For 7 crystals that contain copper, the bulk modulus, shear modulus, maximum zone-centre phonon frequency without LO shift and Poisson's ratio were calculated with UPET 0.3.1 at the PET-OMat-S level and are given in the table.

| crystal | structure | bulk modulus (GPa) | shear modulus (GPa) | max. phonon at Γ, no LO shift (cm⁻¹) | Poisson's ratio |
|---|---|---|---|---|---|
| In4NiCu7 | P-3m1 | 106.57 | 18.8 | 190.2 | 0.4169 |
| CaV4CuO12 | P-1 | 34.95 | 25.2 | 972.2 | 0.2093 |
| Co2CuAg3 | P2/m | 111.09 | 28.6 | 211.4 | 0.3816 |
| Al2Cu5Rh | R-3m | 148.31 | 31.9 | 293.8 | 0.3997 |
| GaCu6Sb | Pmm2 | 104.92 | 35.6 | 221.1 | 0.3474 |
| Cu3Ag | Cu3Au type | 123.47 | 38.2 | 215.2 | 0.3597 |
| AlNiCu | Pmmm | 114.48 | 48.9 | 391.8 | 0.3132 |

The highest Poisson's ratio in the table is that of In4NiCu7, 0.4169, and the lowest is that of CaV4CuO12, 0.2093. A higher maximum zone-centre phonon frequency without LO shift usually goes together with a lower Poisson's ratio in this table. Al2Cu5Rh has a higher maximum zone-centre phonon frequency without LO shift than Cu3Ag (293.8 cm⁻¹ against 215.2 cm⁻¹), but its Poisson's ratio is higher (0.3997 against 0.3597).